## Results for crystals of three elements: longitudinal speed of sound, formation energy and shear modulus

For this table we calculated the longitudinal speed of sound, formation energy and shear modulus of 7 crystals of three elements, using RPBE as implemented in VASP.

```json
[
  {"crystal": "Sc2TeO2", "structure": "I4/mmm", "longitudinal speed of sound (km/s)": 5.22, "formation energy (eV/atom)": -2.59, "shear modulus (GPa)": 37},
  {"crystal": "NaLaO2", "structure": "I4_1/amd", "longitudinal speed of sound (km/s)": 5.12, "formation energy (eV/atom)": -2.58, "shear modulus (GPa)": 34},
  {"crystal": "Sc3AlN4", "structure": "Pm-3m", "longitudinal speed of sound (km/s)": 9.82, "formation energy (eV/atom)": -1.44, "shear modulus (GPa)": 150},
  {"crystal": "ScAlN2", "structure": "P4/mmm", "longitudinal speed of sound (km/s)": 10.17, "formation energy (eV/atom)": -1.21, "shear modulus (GPa)": 158},
  {"crystal": "ScAl3N4", "structure": "Pm-3m", "longitudinal speed of sound (km/s)": 10.68, "formation energy (eV/atom)": -1.07, "shear modulus (GPa)": 175},
  {"crystal": "Al2RhIr", "structure": "P4/mmm", "longitudinal speed of sound (km/s)": 5.58, "formation energy (eV/atom)": -1.01, "shear modulus (GPa)": 92},
  {"crystal": "Zn2TeSe", "structure": "P3m1", "longitudinal speed of sound (km/s)": 3.79, "formation energy (eV/atom)": -0.56, "shear modulus (GPa)": 22}
]
```

Of all entries, Zn2TeSe has the lowest longitudinal speed of sound and ScAl3N4 the highest, at 3.79 km/s and 10.68 km/s respectively. If you rank the rows by shear modulus, you get precisely the ranking by longitudinal speed of sound.